### Calculated density of states near the Fermi level and work function of films that contain molybdenum

We look at 10 films that contain molybdenum. The table gives their density of states near the Fermi level and work function. The values were calculated in CP2K 2026.2 with optB88-vdW. All structures were first relaxed. This was done with r2SCAN.

| crystal | crystal structure | film | DOS within 0.2 eV of the Fermi level (states/eV per atom) | work function (eV) |
|---|---|---|---|---|
| W5Mo(010) | Cmmm | 8.9 Å | 0.743 | 5.05 |
| TiMoN(110) | I4_1md | 7.4 Å | 0.893 | 3.74 |
| HfMo2Si6(001) | C222 | 13.0 Å | 0.394 | 4.50 |
| NbMo3(0001) | R-3m | 4.6 Å | 1.216 | 3.89 |
| RuMo(11-20) | WC type | 4.1 Å | 1.341 | 4.08 |
| Nb2Mo3(110) | C2/m | 12.7 Å | 0.815 | 4.25 |
| Ti3MoN2(010) | Imm2 | 8.3 Å | 0.886 | 3.66 |
| HfNb2MoC4(010) | C2/m | 4.7 Å | 0.615 | 4.32 |
| WMoSi4(110) | P4/mmm | 4.5 Å | 0.641 | 4.67 |
| WMo2(110) | I4/mmm | 11.1 Å | 0.772 | 4.90 |

The density of states near the Fermi level and the work function mostly move in opposite ways. A crystal with a higher density of states near the Fermi level usually has a smaller work function. Compare W5Mo(010) and HfMo2Si6(001). The density of states near the Fermi level is higher for W5Mo(010), 0.743 states/eV per atom against 0.394 states/eV per atom. Still, the work function of W5Mo(010) is larger, 5.05 eV against 4.50 eV. Likewise, RuMo(11-20) does not follow the trend when set beside Ti3MoN2(010). It has a higher density of states near the Fermi level (1.341 states/eV per atom against 0.886 states/eV per atom). Yet its work function is larger (4.08 eV against 3.66 eV). The work function ranges from 3.66 eV for Ti3MoN2(010) to 5.05 eV for W5Mo(010). The mean work function is 4.87 eV for the 3 crystals that contain tungsten. For the others it is 4.06 eV.